We consider 6 point defects in crystals that contain nitrogen. For each of them, maximum atomic spin moment, gap between filled and empty levels and defect formation energy were calculated with PBE, using VASP 6.6.1.

| crystal | crystal structure | defect | max. spin moment of an atom (μB) | gap between filled and empty levels (eV) | defect formation energy (eV) |
|---|---|---|---|---|---|
| TaNbAl2N4O2 | P1 | Al vacancy (site 1 of 2), cell of 29 atoms | 0.6 | 0.000 | 10.3 |
| Ga5InN6 | Pm | Ga vacancy (site 2 of 5), cell of 23 atoms | 0.5 | 0.000 | 6.7 |
| InAlN2 | P3m1 | Al vacancy, cell of 35 atoms | 0.4 | 0.000 | 8.2 |
| Ca2NF | R-3m | Ca vacancy, cell of 27 atoms | 0.3 | 0.272 | 4.4 |
| Hf5GeN8 | I-4 | N vacancy (next to 1 Ge and 2 Hf), cell of 27 atoms | 0.2 | 0.359 | 2.8 |
| ZnAl6SiN8 | Pm | N vacancy (site 5 of 6), cell of 31 atoms | 0.2 | 0.383 | 5.8 |

The maximum atomic spin moment and the gap between filled and empty levels are roughly opposed here. A larger maximum atomic spin moment generally comes with a smaller gap between filled and empty levels.

We consider neutral defects only. Each energy assumes that atoms are exchanged with the pure elements.